**Films that contain fluorine and their calculated electron affinity, ionisation energy, surface energy and band gap**

For 17 films that contain fluorine, I computed the electron affinity, ionisation energy, surface energy and band gap with GPAW at the PBEsol level, and the results are collected in the following table.

```
crystal          crystal structure    film  electron affinity (eV)  ionisation energy (eV)  surface energy (J/m²)  band gap (eV)
LiSbBr2F2(100)              Pmn2_1   5.9 Å                   3.535                   5.681                  0.381           2.15
LuF3(11-20)                  P-3m1   3.9 Å                   2.226                   8.777                  0.229           6.55
SrClF(11-20)              P6_3/mmc   6.2 Å                   1.404                   6.193                  0.608           4.79
PbClF(100)                  P4/nmm   4.1 Å                   3.294                   7.005                  0.208           3.71
SrZnAsF(100)                P4/nmm   6.1 Å                   3.006                   3.523                  0.791           0.52
BaIF(100)                   P4/nmm   6.9 Å                   1.574                   4.824                  0.390           3.25
SrZnNF(100)                 P4/nmm   5.5 Å                   2.802                   3.545                  0.843           0.74
CsRbSnF6(11-20)               P3m1  12.4 Å                   2.936                   8.019                  0.255           5.08
Cs2NaFeF6(110)               Fm-3m   9.2 Å                   4.829                   5.706                  0.371           0.88
Ba2CaF6(11-20)               P-3m1   6.3 Å                   0.842                   6.243                  0.432           5.40
ScOF(010)                   P2_1/c   5.1 Å                   1.189                   3.823                  2.054           2.63
RbSO2F(001)                 P2_1/m   6.8 Å                   1.902                   6.319                  0.066           4.42
CsBrF(110)                  I4/mmm  12.1 Å                   3.042                   5.667                  0.085           2.63
BiF3(010)                     Pnma  10.8 Å                   3.740                   8.305                  0.341           4.56
CsReN2F2(001)                 C2/c   6.1 Å                   3.695                   5.381                  0.186           1.69
NaAsF6(001)                  Fm-3m  12.1 Å                   4.566                   9.659                  0.084           5.09
BaCdPF(100)                 P4/nmm   4.3 Å                   2.818                   3.756                  0.668           0.94
```

Among these crystals, the band gap reaches its maximum of 6.55 eV for LuF3(11-20) and its minimum of 0.52 eV for SrZnAsF(100). Crystals with a higher ionisation energy mostly have a larger band gap as well. Compared with ScOF(010), Cs2NaFeF6(110) has a higher ionisation energy, 5.706 eV against 3.823 eV. Its band gap, however, is smaller: 0.88 eV for Cs2NaFeF6(110) and 2.63 eV for ScOF(010). BiF3(010) and Ba2CaF6(11-20) form another exception. In my results the ionisation energy of BiF3(010) is 8.305 eV and that of Ba2CaF6(11-20) is 6.243 eV, making it the higher ionisation energy of the two. The band gap of BiF3(010), however, is 4.56 eV, which is smaller than the 5.40 eV found for Ba2CaF6(11-20).